Calculation of density, volume per atom and formation energy for crystals that contain nitrogen

Listed below are the density, volume per atom and formation energy of 14 crystals that contain nitrogen. All values were calculated at the LDA level, with SIESTA used throughout. It is known that LDA usually gives slightly smaller volumes than measured, which leads to slightly too high densities.

| crystal | density (g/cm³) | volume per atom (Å³) | formation energy (eV/atom) |
|---|---|---|---|
| ZrNbN2 (C2/m) | 8.008 | 11.0 | -2.024 |
| YScAl2N4 (Pmm2) | 4.842 | 10.5 | -1.951 |
| YSc2Ga2N5 (R3m) | 5.941 | 10.9 | -1.658 |
| YScInN3 (P3m1) | 6.481 | 12.4 | -1.656 |
| YGaN2 (Cm) | 5.553 | 14.0 | -1.372 |
| TiBeN2 (P-6m2) | 3.300 | 10.7 | -0.832 |
| AlGa4P3N2 (R3m) | 4.414 | 16.1 | -0.487 |
| GaIn3N4 (Cm) | 6.883 | 14.2 | -0.460 |
| AlGa4As3N2 (R3m) | 5.313 | 17.5 | -0.350 |
| GaBN2 (P-6m2) | 3.730 | 12.1 | -0.277 |
| In6AsN5 (P31m) | 6.815 | 16.9 | -0.240 |
| GaIn2As2N (Imm2) | 6.062 | 21.1 | -0.166 |
| In4As2PN (Cm) | 5.754 | 23.6 | -0.114 |
| CuBiNCl (R3m) | 7.989 | 16.7 | -0.016 |

The volume per atom ranges from 10.5 Å³ for YScAl2N4 to 23.6 Å³ for In4As2PN. The volume per atom and the formation energy are found to rise together in most cases. Not every pair fits. For AlGa4P3N2 the volume per atom is 16.1 Å³ and the formation energy is -0.487 eV/atom. For GaBN2 they are 12.1 Å³ and -0.277 eV/atom. The formation energy of AlGa4P3N2 is lower, although its volume per atom is larger. An exception is likewise recorded for ZrNbN2 relative to TiBeN2. The larger volume per atom belongs to ZrNbN2, at 11.0 Å³ against 10.7 Å³, yet a formation energy of -2.024 eV/atom is obtained for ZrNbN2, which is lower than the -0.832 eV/atom of TiBeN2. A pair with closely matching volumes per atom is formed by YGaN2 (14.0 Å³) and GaIn3N4 (14.2 Å³). Their formation energies are nevertheless clearly apart, at -1.372 eV/atom and -0.460 eV/atom. The 4 crystals that contain arsenic have a mean volume per atom of 19.8 Å³, while the mean for the others is 12.9 Å³.